Calculated density, volume per atom and formation energy of crystals that contain tantalum

The table below lists the density, volume per atom and formation energy of 10 crystals that contain tantalum, which I calculated with MACE-MPA-0 in MACE. I have included the mean atomic mass, but it was not calculated in the same sense as the other columns. It comes from the formula alone.

| crystal | structure | density (g/cm³) | mean atomic mass (u) | volume per atom (Å³) | formation energy (eV/atom) |
|---|---|---|---|---|---|
| TaWC2 | C2/m | 14.8 | 97 | 10.896 | -0.23 |
| Ta5VN3 | Cm | 14.0 | 111 | 13.129 | -0.88 |
| Ta2MoN3 | P-62m | 12.6 | 83 | 10.994 | -0.78 |
| ZrTa3C4 | P2_1/m | 12.2 | 85 | 11.576 | -0.74 |
| TaMoC2 | R-3m | 11.5 | 75 | 10.883 | -0.25 |
| HfTaSi2 | Pmmn | 10.4 | 104 | 16.646 | -0.35 |
| Ta2Al3 | I4/mmm | 8.9 | 89 | 16.538 | -0.15 |
| TaAlO4 | P2/c | 7.3 | 45 | 10.353 | -3.09 |
| Ce2TaPO8 | Cm | 7.0 | 52 | 12.241 | -2.95 |
| Rb2ScTa2O8 | P4/mmm | 5.5 | 54 | 16.524 | -2.50 |

If we sort the table by density, Rb2ScTa2O8 comes at one end with 5.5 g/cm³ and TaWC2 at the other with 14.8 g/cm³. If I compare two crystals from the table, the one with the higher density more often than not has the higher mean atomic mass. Not every pair fits. For Ta2MoN3 and HfTaSi2 the density is 12.6 g/cm³ and 10.4 g/cm³, the mean atomic mass 83 u and 104 u, so Ta2MoN3 has the lower mean atomic mass in spite of its higher density. The heavier atoms of HfTaSi2 would suggest a higher density, but they occupy more room (16.646 Å³ per atom against 10.994 Å³ for Ta2MoN3). That is what makes HfTaSi2 the less dense of the two. Among the 3 crystals that contain oxygen, the density averages 6.6 g/cm³. Among the others it averages 12.1 g/cm³.